### Calculated density of states near the Fermi level, mean nearest-neighbour distance and density of crystals that contain cobalt

The data set covers 14 crystals that contain cobalt. Their density of states near the Fermi level, mean nearest-neighbour distance and density are computed values, from PW91 calculations run in SIESTA 5.4.2. Mean atomic mass depends only on the formula, so it is listed as given rather than computed. Not every crystal in this data set has necessarily been made. The calculations do not settle that question, and some entries are purely theoretical.

<table>
<tr><th>crystal</th><th>DOS within 0.2 eV of the Fermi level (states/eV per atom)</th><th>mean atomic mass (u)</th><th>mean nearest-neighbour distance (Å)</th><th>density (g/cm³)</th></tr>
<tr><td>CoRh (R-3m)</td><td>1.45</td><td>81</td><td>2.6159</td><td>10.4</td></tr>
<tr><td>FeCoNiPt (Pmmm)</td><td>0.74</td><td>92</td><td>2.5871</td><td>12.2</td></tr>
<tr><td>Fe2Co2NiPd3 (P2/m)</td><td>0.90</td><td>76</td><td>2.5798</td><td>9.7</td></tr>
<tr><td>Al2CoRu (I4/mmm)</td><td>0.54</td><td>53</td><td>2.5426</td><td>7.0</td></tr>
<tr><td>Co2NiIr (Pmmm)</td><td>1.50</td><td>92</td><td>2.4949</td><td>12.8</td></tr>
<tr><td>Co2NiPt (P3m1)</td><td>0.90</td><td>93</td><td>2.4910</td><td>12.4</td></tr>
<tr><td>CoCu (WC type)</td><td>0.97</td><td>61</td><td>2.4872</td><td>8.9</td></tr>
<tr><td>CoRuSi2 (P4/mmm)</td><td>0.49</td><td>54</td><td>2.4665</td><td>7.6</td></tr>
<tr><td>CoMoSi (half-Heusler)</td><td>1.24</td><td>61</td><td>2.4049</td><td>7.1</td></tr>
<tr><td>CoNiSi2Ge2 (R-3m)</td><td>0.25</td><td>53</td><td>2.3804</td><td>6.1</td></tr>
<tr><td>Co2RuSi6 (Immm)</td><td>0.49</td><td>43</td><td>2.3514</td><td>5.2</td></tr>
<tr><td>CoNi2AuSi4 (Pm)</td><td>0.33</td><td>61</td><td>2.3257</td><td>7.5</td></tr>
<tr><td>CoNiSi4 (R-3m)</td><td>0.21</td><td>38</td><td>2.3228</td><td>4.8</td></tr>
<tr><td>Co3NiSi3Ge (Pm)</td><td>0.46</td><td>49</td><td>2.3029</td><td>6.6</td></tr>
</table>

In most cases, the entries with a higher density are also those with a larger mean nearest-neighbour distance. One counter-example is Co2NiIr, whose density of 12.8 g/cm³ is higher than the 10.4 g/cm³ of CoRh. Even so, its mean nearest-neighbour distance is smaller, at 2.4949 Å compared with 2.6159 Å. Likewise, Co2NiPt has a higher density than Fe2Co2NiPd3 (12.4 g/cm³ versus 9.7 g/cm³), whilst its mean nearest-neighbour distance is smaller (2.4910 Å versus 2.5798 Å). The values of mean nearest-neighbour distance span from 2.3029 Å (Co3NiSi3Ge) up to 2.6159 Å (CoRh).